The following table gathers calculated band gap and elastic constant C33 for 6 crystals that contain scandium. The calculations were performed in the unnamed code at the r2SCAN level.

\begin{tabular}{lrr}
\hline
crystal & band gap (eV) & C33 (GPa) \\
\hline
Sc2AlCo (P4/mmm) & 0.00 & 94.01 \\
ScTiN2 (P4/mmm) & 0.00 & 511.37 \\
ScInTe2 (R-3m) & 0.00 & 55.63 \\
Sc2AlN3 (P4/mmm) & 0.50 & 414.62 \\
Sc3AlN4 (R-3m) & 0.62 & 491.83 \\
ScIn3N4 (P3m1) & 0.88 & 199.59 \\
\hline
\end{tabular}

No evident connection between the elastic constant C33 and the band gap emerges from these values.